The table lists the volume per atom, formation energy, density and Fermi velocity of 17 crystals of space group F-43m that contain palladium, calculated with PBEsol in GPAW.

| crystal | volume per atom (Å³) | formation energy (eV/atom) | density (g/cm³) | mean Fermi velocity (×10⁵ m/s) |
|---|---|---|---|---|
| CoNi2Pd | 11.8 | 0.171 | 9.97 | 2.151 |
| ZrHfAlPd | 17.9 | -0.209 | 9.36 | 2.278 |
| TiAlAgPd | 15.3 | -0.338 | 7.83 | 2.411 |
| TiAgPdSi | 14.9 | -0.334 | 8.10 | 2.566 |
| Mn2PdPt | 14.3 | 0.094 | 11.93 | 2.912 |
| TiGaAgPd | 15.2 | -0.353 | 9.04 | 3.073 |
| TiInAgPd | 16.6 | -0.249 | 9.41 | 3.152 |
| LiPdRhBi | 16.1 | -0.302 | 10.95 | 4.281 |
| MnNiPdGe | 13.1 | -0.204 | 9.24 | 4.726 |
| ZnNiAuPd | 13.8 | -0.193 | 12.87 | 4.897 |
| LaCdCuPd | 20.1 | -0.350 | 8.69 | 5.530 |
| MnInNiPd | 14.6 | -0.176 | 9.55 | 5.648 |
| NiCuPdSn | 14.2 | -0.166 | 10.18 | 7.107 |
| LiMgPdSn | 16.6 | -0.613 | 6.40 | 9.775 |
| CuAgPdSn | 15.9 | -0.166 | 10.35 | 10.374 |
| LiInAgPd | 16.2 | -0.403 | 8.64 | 10.616 |
| InAgAuPd | 17.0 | -0.251 | 12.81 | 11.566 |

The highest density in the table belongs to ZnNiAuPd (12.87 g/cm³), the lowest to LiMgPdSn (6.40 g/cm³). The formation energy generally follows the density. A higher density usually comes with a higher formation energy, though not in every case. ZnNiAuPd and CoNi2Pd go against this tendency. The density of ZnNiAuPd is higher (12.87 g/cm³ against 9.97 g/cm³), while its formation energy is lower: -0.193 eV/atom against 0.171 eV/atom. A steady rise in density is seen in TiAlAgPd 7.83 g/cm³, TiGaAgPd 9.04 g/cm³, TiInAgPd 9.41 g/cm³, where one element moves down its group and the rest stays unchanged.